Computed minimum optical phonon frequency, maximum zone-centre phonon frequency without LO shift and formation energy for a set of crystals of space group I-4m2

We collect here the minimum optical phonon frequency, maximum zone-centre phonon frequency without LO shift and formation energy of 8 crystals of space group I-4m2. Each value was computed with PET-MAD-S 1.6 using UPET.

| crystal | min. optical phonon at Γ (cm⁻¹) | max. phonon at Γ, no LO shift (cm⁻¹) | formation energy (eV/atom) |
|---|---|---|---|
| GeSb2Te4 | -117.74 | 119.1 | 0.0114 |
| GeSb2Te2Se2 | -120.42 | 134.7 | -0.0346 |
| GeSb2Se4 | -141.39 | 137.8 | -0.1208 |
| Sc2GeTe2Se2 | -97.01 | 211.7 | -1.1319 |
| LaGa3Au | 26.21 | 220.6 | -0.7073 |
| GeSb2S4 | -196.25 | 227.5 | -0.1479 |
| YSc2InN4 | 149.34 | 512.8 | -1.5553 |
| LuSc2AlN4 | -155.40 | 641.4 | -1.8725 |

The formation energy ranges from -1.8725 eV/atom for LuSc2AlN4 to 0.0114 eV/atom for GeSb2Te4. Where the maximum zone-centre phonon frequency without LO shift is higher, the formation energy is usually lower.

One exception concerns GeSb2S4 and Sc2GeTe2Se2. Of the two, GeSb2S4 has the higher maximum zone-centre phonon frequency without LO shift, at 227.5 cm⁻¹ compared with 211.7 cm⁻¹. Its formation energy of -0.1479 eV/atom is nevertheless higher than the -1.1319 eV/atom found for Sc2GeTe2Se2. A mean formation energy of -1.5199 eV/atom is found for the 3 crystals that contain scandium. The other crystals give a mean of -0.1998 eV/atom. A single element is replaced by the next one down its group in the series GeSb2S4 -0.1479 eV/atom, GeSb2Se4 -0.1208 eV/atom, GeSb2Te4 0.0114 eV/atom. Each replacement raises the formation energy.

A structure with an imaginary phonon frequency is not stable in its present form. In the table, such frequencies appear as negative values. The calculations do not establish that all of these crystals can be made. Several exist only as theoretical structures.